The table lists the minimum direct gaps of 8 crystals of space group R3m that contain oxygen, calculated with LAK in VASP. Before these calculations, the structures had been relaxed with r2SCAN. The column of mean atomic mass depends only on the formula of each crystal, not on the calculations.

| crystal | minimum direct gap (eV) | mean atomic mass (u) |
|---|---|---|
| KGeAsO | 0.877 | 50.66 |
| MgZnCd2O4 | 0.885 | 47.31 |
| ZrTiSn2O6 | 2.543 | 47.25 |
| KBrO3 | 4.197 | 33.40 |
| Mg4Zn3O7 | 3.317 | 28.95 |
| LiBrO3 | 4.309 | 26.97 |
| Al2O3 | 5.430 | 20.39 |
| NaCNO | 4.878 | 16.25 |

The minimum direct gap is largest for Al2O3, at 5.430 eV, and smallest for KGeAsO, at 0.877 eV. In general, the minimum direct gap is smaller where the mean atomic mass is higher. Contrary to this tendency, the minimum direct gap of KBrO3 (4.197 eV) is larger than that of Mg4Zn3O7 (3.317 eV), even though the mean atomic mass of KBrO3 (33.40 u) is higher than that of Mg4Zn3O7 (28.95 u).